# A table of maximum atomic spin moment and gap between filled and empty levels for point defects in crystals that contain nitrogen

Here we look at 13 point defects in crystals that contain nitrogen. Their maximum atomic spin moment and gap between filled and empty levels were calculated with HSE06@PBE, using GPAW, and are given in the table. Before these calculations, the crystal structures had been relaxed with r2SCAN.

| crystal | crystal structure | defect | max. spin moment of an atom (μB) | gap between filled and empty levels (eV) |
|---|---|---|---|---|
| Si2N2O | Cmc2_1 | Si vacancy, cell of 29 atoms | 0.387 | 1.48 |
| HfSi2Ge2SnN8 | P1 | Si vacancy (site 2 of 2), cell of 27 atoms | 0.289 | 1.05 |
| LiGe2N3 | Cmc2_1 | C-doped, cell of 36 atoms | 0.233 | 2.01 |
| Si3N4 | I-43d | C-doped, cell of 28 atoms | 0.223 | 2.29 |
| Ga3AsN2 | Cmc2_1 | F interstitial, cell of 37 atoms | 0.205 | 0.85 |
| Zr3Si3N8 | R3 | N vacancy (next to 1 Si), cell of 27 atoms | 0.202 | 1.08 |
| ZrSi5N8 | I-4 | N vacancy (next to 3 Si), cell of 27 atoms | 0.191 | 1.09 |
| Li4HN | I4_1/a | Si-doped, cell of 60 atoms | 0.184 | 1.02 |
| BN | – | Ge-doped, sheet, cell of 32 atoms | 0.180 | 2.03 |
| BaSi6N8 | Imm2 | 6.25% C | 0.179 | 1.52 |
| Si5GeN8 | Cc | N vacancy (site 4 of 8), cell of 27 atoms | 0.173 | 1.43 |
| Al5BN6 | R3 | Ge-doped, cell of 48 atoms | 0.168 | 1.16 |
| GaBN2 | P3m1 | Pb-doped, cell of 48 atoms | 0.156 | 1.09 |

Comparing the maximum atomic spin moment with the gap between filled and empty levels does not show a clear pattern for these crystals.